Crystals of space group P3m1 that contain oxygen compared by net spin moments per atom

For 9 crystals of space group P3m1 that contain oxygen, the net spin moments per atom listed here come from calculations with r2SCAN, carried out in VASP. All values refer to crystal structures that were relaxed beforehand with PBE+U. Unlike the other columns, the mean atomic mass needs no calculation of this kind, since it comes straight from the formula.

\begin{tabular}{lrr}
\hline
crystal & mean atomic mass (u) & net moment per atom (μB) \\
\hline
YMn3AgO8 & 38 & 0.692 \\
LaCr3CuO8 & 37 & 0.462 \\
Mg7Mn5O12 & 27 & 0.208 \\
LiLuMn3O8 & 37 & 0.692 \\
Zn7CdNi2O10 & 42 & 0.003 \\
MgZn4Co3O8 & 37 & 0.188 \\
NaYV3O8 & 30 & 0.231 \\
YCr3CuO8 & 34 & 0.608 \\
Mg4MnO5 & 23 & 0.499 \\
\hline
\end{tabular}

Knowing the net spin moment per atom of a crystal here says little about its mean atomic mass, as the two do not follow each other in any clear way. Among the 4 entries that contain manganese, the mean net spin moment per atom is 0.523 μB, while for the others it is 0.298 μB.